Here are the minimum direct gaps I calculated for 19 crystals that contain sulfur, using PBE as implemented in Quantum ESPRESSO. The geometries come from an earlier relaxation with r2SCAN, not from these calculations. The mean atomic mass follows from the formula of each crystal and is not one of the calculated results.

```
crystal           structure  minimum direct gap (eV)  mean atomic mass (u)
Pb6SeS5                C2/m                    0.423                123.54
PbS               rock salt                    0.446                119.63
Sn6Pb2Te2Se5S            Pm                    0.930                113.05
Ge2Sn6Te2Se5S            Pm                    0.945                 96.23
PdPbS2                 Imma                    0.244                 94.44
Y2Tl2S3O                 Pm                    1.883                 87.34
GeSnSeS                 R3m                    0.362                 75.59
Zn2Cd3Se2S3              Cm                    1.007                 72.21
K2Hg3Ge2S8               C2                    2.114                 72.11
Cs2Y2S3O                 Pm                    2.040                 69.48
LaCuS2                 R-3m                    2.397                 66.64
BaCu2S2              I4/mmm                    0.509                 65.71
TaNbS5               P2_1/m                    0.973                 62.02
Ge2Sb2S5                 Cm                    0.507                 61.01
Rb2Y2S3O                 Pm                    2.273                 57.62
PbSO3                P2_1/m                    3.315                 57.45
ZnS                  P6_3mc                    2.161                 48.72
ZrGe2S2O4                P1                    2.553                 40.51
Na2S           antifluorite                    2.522                 26.01
```

The mean atomic mass and the minimum direct gap broadly run against each other here, so that a higher mean atomic mass usually comes with a smaller minimum direct gap. Not every pair fits, though. Y2Tl2S3O has a mean atomic mass of 87.34 u and Ge2Sb2S5 one of 61.01 u, so Y2Tl2S3O is the one with the higher mean atomic mass, and still its minimum direct gap of 1.883 eV is larger than the 0.507 eV of Ge2Sb2S5. The largest minimum direct gap belongs to PbSO3 and the smallest minimum direct gap belongs to PdPbS2, with values of 3.315 eV and 0.244 eV.